**Maximum atomic spin moment and gap between filled and empty levels of point defects in crystals that contain nitrogen**

Below are calculated values of the maximum atomic spin moment and gap between filled and empty levels for 8 point defects in crystals that contain nitrogen, obtained with AM05 in VASP. We took structures that had already been relaxed with PBEsol.

```
crystal   crystal structure                                     defect  max. spin moment of an atom (μB)  gap between filled and empty levels (eV)
Si2GeN4              P2_1/m           N interstitial, cell of 29 atoms                              0.54                                       0.8
Ge2N2O               Cmc2_1                  P-doped, cell of 30 atoms                              0.35                                       0.7
Si3Ge3N8                 R3                  C-doped, cell of 28 atoms                              0.33                                       0.6
NaScNCl                 R3m        Sc-on-Na antisite, cell of 52 atoms                              0.46                                       0.2
Mg3NF3                Pm-3m           N interstitial, cell of 29 atoms                              0.30                                       0.0
Si3N4                  P31c  N vacancy (site 4 of 4), cell of 27 atoms                              0.11                                       0.0
AlN             zinc blende                  C-doped, cell of 54 atoms                              0.28                                       0.0
Ge2SiN4                  Pm                                    12.5% O                              0.30                                       0.0
```

There is a general tendency for the maximum atomic spin moment to be larger where the gap between filled and empty levels is larger. P-doped Ge2N2O and the Sc-on-Na antisite in NaScNCl go against this tendency: with a gap between filled and empty levels of 0.7 eV, P-doped Ge2N2O exceeds the Sc-on-Na antisite in NaScNCl (0.2 eV) in this respect, yet its maximum atomic spin moment, 0.35 μB, is smaller than that of the Sc-on-Na antisite in NaScNCl, 0.46 μB. Of all the crystals listed, the N interstitial in Si2GeN4 has the largest maximum atomic spin moment (0.54 μB) and the N vacancy in Si3N4 the smallest (0.11 μB).